Listed here are 11 crystals that contain oxygen together with their effective electron mass, formation energy, band gap and effective hole mass, as calculated in Quantum ESPRESSO at the PBEsol level.

| crystal | electron mass (mₑ) | formation energy (eV/atom) | band gap (eV) | hole mass (mₑ) |
|---|---|---|---|---|
| YSc3Al2O9 (P3m1) | 1.2 | −3.177 | 2.946 | 2.110 |
| MgZrO3 (Pnma) | 1.0 | −3.122 | 4.038 | 0.864 |
| MgTiO3 (R3c) | 1.8 | −3.037 | 3.466 | 1.813 |
| BaTiSO2 (P4/mmm) | 0.3 | −2.483 | 0.522 | 0.590 |
| NaLiTa2Ge2O10 (C2) | 0.6 | −2.351 | 3.423 | 4.357 |
| HfGeSn2O8 (Pm) | 0.3 | −2.125 | 1.654 | 2.370 |
| BaSrCdO3 (Imm2) | 0.4 | −2.081 | 0.700 | 1.357 |
| BaSrZn2S2O2 (Amm2) | 0.4 | −1.848 | 2.248 | 0.643 |
| HfAg2MoO6 (R-3) | 0.5 | −1.836 | 0.899 | 1.685 |
| Ca4P2O (I4/mmm) | 0.3 | −1.738 | 1.150 | 0.512 |
| MgZnCd2O4 (Cmc2_1) | 0.1 | −1.532 | 0.540 | 0.442 |

Of the crystals listed, MgZnCd2O4 has the highest formation energy (−1.532 eV/atom) and YSc3Al2O9 the lowest (−3.177 eV/atom). There is a broad tendency for the formation energy to fall as the effective electron mass rises, with some exceptions. The tendency does not hold for HfAg2MoO6 and BaTiSO2. Although HfAg2MoO6 has a larger effective electron mass (0.5 mₑ, against 0.3 mₑ for BaTiSO2), its formation energy of −1.836 eV/atom is higher than the −2.483 eV/atom of BaTiSO2.